This table holds calculated effective electron mass and band gap for 9 crystals of three elements. The method is LDA, and the program is CP2K. Structure relaxation was done separately, with PBE. The mean atomic mass is read off the formula. It is not an output of the calculations.

```json
[
  {"crystal": "AlH3O3 (P2_12_12_1)", "electron mass (mₑ)": 0.43, "mean atomic mass (u)": 11.1, "band gap (eV)": 5.67},
  {"crystal": "RbK3F4 (Cmmm)", "electron mass (mₑ)": 0.51, "mean atomic mass (u)": 34.8, "band gap (eV)": 5.47},
  {"crystal": "RbNa3F4 (Cmmm)", "electron mass (mₑ)": 0.87, "mean atomic mass (u)": 28.8, "band gap (eV)": 5.12},
  {"crystal": "GaSbO4 (P3_121)", "electron mass (mₑ)": 0.40, "mean atomic mass (u)": 42.6, "band gap (eV)": 2.05},
  {"crystal": "Al2AsP (R3m)", "electron mass (mₑ)": 0.34, "mean atomic mass (u)": 40.0, "band gap (eV)": 1.33},
  {"crystal": "Sc2InN3 (Immm)", "electron mass (mₑ)": 0.41, "mean atomic mass (u)": 41.1, "band gap (eV)": 1.03},
  {"crystal": "Sc4InN5 (I4/m)", "electron mass (mₑ)": 0.57, "mean atomic mass (u)": 36.5, "band gap (eV)": 0.90},
  {"crystal": "Sc5In2N7 (R-3m)", "electron mass (mₑ)": 0.48, "mean atomic mass (u)": 39.5, "band gap (eV)": 0.67},
  {"crystal": "Sc4InN5 (C2/m)", "electron mass (mₑ)": 0.41, "mean atomic mass (u)": 36.5, "band gap (eV)": 0.66}
]
```

Crystals with a larger effective electron mass mostly have a lower mean atomic mass. AlH3O3 and Sc4InN5 (I4/m) are one counterexample. The effective electron mass of Sc4InN5 (I4/m) (0.57 mₑ) is larger than that of AlH3O3 (0.43 mₑ), but the mean atomic mass of Sc4InN5 (I4/m) (36.5 u) is higher than that of AlH3O3 (11.1 u). The effective electron mass ranges from 0.34 mₑ for Al2AsP up to 0.87 mₑ for RbNa3F4.